The band gap and volume per atom of crystals that contain cadmium

Calculations with r2SCAN+rVV10 in VASP have given us the band gap and volume per atom of 9 crystals that contain cadmium, which are set out in the table below.

| crystal | structure | band gap (eV) | volume per atom (Å³) |
|---|---|---|---|
| CdSiN2 | R3m | 0.00 | 12.114 |
| Cd2AgAu | Heusler | 0.00 | 18.530 |
| CdHgS2 | R3m | 0.00 | 23.577 |
| ZnCd3Se2S2 | Cm | 1.39 | 25.247 |
| CdHgSeS | P3m1 | 0.20 | 27.162 |
| CdSb | Pbca | 0.36 | 28.984 |
| CdHg4Se5 | I-4m2 | 0.00 | 29.108 |
| CdTe | zinc blende | 1.16 | 34.721 |
| CdGe2I6 | P-3m1 | 2.16 | 35.947 |

The table suggests that a larger band gap goes, more often than not, with a larger volume per atom. The comparison between ZnCd3Se2S2 and CdHg4Se5 runs the other way. Although the band gap of ZnCd3Se2S2 is larger, at 1.39 eV against 0.00 eV, its volume per atom is smaller, at 25.247 Å³ against 29.108 Å³. On average, the band gap is 0.07 eV among the 3 crystals that contain mercury, compared with 0.84 eV among the rest of the table.